# Results for crystals that contain scandium: formation energy and band gap

For 8 crystals that contain scandium, the formation energy and band gap were computed at the PBE level in Quantum ESPRESSO 7.5 and are listed here.

```
crystal      structure  formation energy (eV/atom)  band gap (eV)
LaYSc2O6           R32                      -3.457          3.982
K3ScV2O8         P-3m1                      -2.571          3.104
LiScNi2O4       P4/mmm                      -1.700          0.000
Y3Sc3InN7          R3m                      -1.477          0.405
YSc2InN4          P4mm                      -1.265          0.448
YSc2AlIn2N6         Cm                      -0.960          1.670
Sc5Sn3        P6_3/mcm                      -0.684          0.000
ScTaInC           P3m1                      -0.544          0.000
```

The highest formation energy in the table was found for ScTaInC, at -0.544 eV/atom. The lowest formation energy was that of LaYSc2O6, at -3.457 eV/atom. Crystals with a larger band gap mostly had a lower formation energy, though not in every case. An exception to this was found in YSc2AlIn2N6 compared with LiScNi2O4: 1.670 eV against 0.000 eV for the band gap, which is larger for YSc2AlIn2N6, but -0.960 eV/atom against -1.700 eV/atom for the formation energy, which is higher for YSc2AlIn2N6. The 3 crystals that contain oxygen had a mean formation energy of -2.576 eV/atom, the others one of -0.986 eV/atom.